Table of distance to the site's neighbours, gap between filled and empty levels and change in volume per atom for magnesium-doped crystals

What follows are calculated distance to the site's neighbours, gap between filled and empty levels and change in volume per atom for 6 magnesium-doped crystals. I did the calculations in the unnamed code at the HISS level.

```
crystal     crystal structure                      defect  mean distance to neighbours (Å)  gap between filled and empty levels (eV)  change in volume (%)
CaWO4                  I4_1/a  Mg-doped, cell of 24 atoms                             2.35                                     6.409                  −4.2
SrTiO3                 I4/mcm  Mg-doped, cell of 40 atoms                             2.69                                     4.359                  −1.6
Zn3Cd2Se4S                R3m  Mg-doped, cell of 40 atoms                             2.48                                     2.344                  −0.5
Cd5HgSe5S                  R3  Mg-doped, cell of 24 atoms                             2.56                                     1.848                  −0.7
BaSi2                    Pnma  Mg-doped, cell of 24 atoms                             2.67                                     0.923                   0.8
Ba2CuO2F                 R-3m  Mg-doped, cell of 42 atoms                             1.86                                     0.710                   0.8
```

The spread in gap between filled and empty levels is set by Mg-doped CaWO4, at 6.409 eV, and Mg-doped Ba2CuO2F, at 0.710 eV. I see a general trend: a larger gap between filled and empty levels usually comes with a smaller change in volume per atom.

One case that goes against this is Mg-doped Zn3Cd2Se4S and Mg-doped Cd5HgSe5S: Mg-doped Zn3Cd2Se4S has the larger gap between filled and empty levels of the two (2.344 eV against 1.848 eV), yet its change in volume per atom of −0.5 % is larger than the −0.7 % of Mg-doped Cd5HgSe5S. For the 3 crystals that contain oxygen I get a mean gap between filled and empty levels of 3.826 eV, against 1.705 eV for all the others.